### Computed values for crystals of space group R3m: basal-plane Drude plasma energy and density

This table lists the basal-plane Drude plasma energy and density of 15 crystals of space group R3m. All values were calculated with PBEsol in Quantum ESPRESSO.

```json
[
  {"crystal": "Ti2AlC", "basal-plane Drude plasma energy (eV)": 4.212, "density (g/cm³)": 4.1},
  {"crystal": "Ti2AlN", "basal-plane Drude plasma energy (eV)": 4.088, "density (g/cm³)": 4.4},
  {"crystal": "TiVC", "basal-plane Drude plasma energy (eV)": 4.152, "density (g/cm³)": 5.2},
  {"crystal": "TiCrCN", "basal-plane Drude plasma energy (eV)": 4.644, "density (g/cm³)": 5.8},
  {"crystal": "Ti2GaN", "basal-plane Drude plasma energy (eV)": 3.983, "density (g/cm³)": 5.9},
  {"crystal": "Ti2InN", "basal-plane Drude plasma energy (eV)": 3.581, "density (g/cm³)": 6.7},
  {"crystal": "NbVCN", "basal-plane Drude plasma energy (eV)": 5.721, "density (g/cm³)": 7.2},
  {"crystal": "ZrHfN2", "basal-plane Drude plasma energy (eV)": 5.202, "density (g/cm³)": 8.4},
  {"crystal": "ZrHfC", "basal-plane Drude plasma energy (eV)": 4.225, "density (g/cm³)": 9.5},
  {"crystal": "ZrVWC2", "basal-plane Drude plasma energy (eV)": 4.185, "density (g/cm³)": 9.7},
  {"crystal": "HfSiCN", "basal-plane Drude plasma energy (eV)": 5.657, "density (g/cm³)": 9.7},
  {"crystal": "HfTiCN", "basal-plane Drude plasma energy (eV)": 6.128, "density (g/cm³)": 9.7},
  {"crystal": "ZrHfCN", "basal-plane Drude plasma energy (eV)": 6.659, "density (g/cm³)": 10.2},
  {"crystal": "TaVMoC2", "basal-plane Drude plasma energy (eV)": 5.260, "density (g/cm³)": 10.4},
  {"crystal": "TaNbCN", "basal-plane Drude plasma energy (eV)": 8.001, "density (g/cm³)": 11.5}
]
```

Start with the extremes. TaNbCN has the highest basal-plane Drude plasma energy in the table, at 8.001 eV. Ti2InN has the lowest, at 3.581 eV. A rough rule holds in this set. A higher basal-plane Drude plasma energy tends to come with a higher density. Treat it as a tendency only.

Not every pair follows the trend. For Ti2AlC the basal-plane Drude plasma energy is 4.212 eV and the density is 4.1 g/cm³. For Ti2InN they are 3.581 eV and 6.7 g/cm³. So Ti2AlC has the higher basal-plane Drude plasma energy, but its density is lower. Take TiVC and ZrHfC. By basal-plane Drude plasma energy they are almost twins, at 4.152 eV and 4.225 eV. By density they differ clearly, at 5.2 g/cm³ and 9.5 g/cm³.